Here are 7 crystals that contain copper, each with its minimum optical phonon frequency, formation energy and maximum zone-centre phonon frequency without LO shift as calculated using LDA in VASP 6.6.1.

| crystal | min. optical phonon at Γ (cm⁻¹) | formation energy (eV/atom) | max. phonon at Γ, no LO shift (cm⁻¹) |
|---|---|---|---|
| CuScO2 (R-3m) | 135 | −2.678 | 718.9 |
| Al4CuW (I4/mmm) | 58 | −0.135 | 420.4 |
| Li2CuBi (Heusler) | 49 | −0.228 | 340.5 |
| Cu2AsBr (R3m) | 57 | −0.057 | 289.7 |
| CuRh (WC type) | 110 | 0.116 | 272.6 |
| Co2CuSn (Heusler) | 197 | −0.011 | 256.2 |
| CuAu2Sn (Heusler) | 82 | 0.009 | 133.3 |

The formation energy and the maximum zone-centre phonon frequency without LO shift pull in opposite directions for most of these crystals, a higher formation energy generally coming with a lower maximum zone-centre phonon frequency without LO shift. One pair that breaks the pattern is Al4CuW and Li2CuBi. Although Al4CuW has a higher formation energy (−0.135 eV/atom, compared with −0.228 eV/atom for Li2CuBi), its maximum zone-centre phonon frequency without LO shift is higher (420.4 cm⁻¹, compared with 340.5 cm⁻¹).